## Mean nearest-neighbour distance and band gap across films with (100) faces that contain phosphorus

For 9 films with (100) faces that contain phosphorus, the table gives the mean nearest-neighbour distance and band gap as calculated with PBE in VASP.

| crystal | crystal structure | film | mean nearest-neighbour distance (Å) | band gap (eV) |
|---|---|---|---|---|
| Ga5AsP4(100) | Imm2 | 7.9 Å | 2.37 | 1.26 |
| AlGa2SbP2(100) | I-4m2 | 6.1 Å | 2.43 | 0.00 |
| Ta5As3P2(100) | – | 9 Å, P at the surface | 2.52 | 0.00 |
| AlIn2AsP2(100) | Imm2 | 8.3 Å | 2.45 | 1.45 |
| WP(100) | Pnma | 11.5 Å | 2.46 | 0.00 |
| Al3Ga2As3P2(100) | Imm2 | 4.0 Å | 2.35 | 1.93 |
| TaNbP2(100) | Imm2 | 8.3 Å | 2.49 | 0.00 |
| NaMnP(100) | P4/nmm | 3.8 Å | 2.46 | 0.00 |
| Ga3SbAsP(100) | Imm2 | 4.1 Å | 2.41 | 0.84 |

The mean nearest-neighbour distance ranges from 2.35 Å for Al3Ga2As3P2(100) to 2.52 Å for Ta5As3P2(100). A larger mean nearest-neighbour distance largely goes together with a smaller band gap, though not for every pair of crystals. The tendency does not hold for AlIn2AsP2(100) and Ga3SbAsP(100). With a mean nearest-neighbour distance of 2.45 Å, AlIn2AsP2(100) exceeds Ga3SbAsP(100) (2.41 Å) in this respect, but its band gap of 1.45 eV is larger than that of Ga3SbAsP(100), which is 0.84 eV.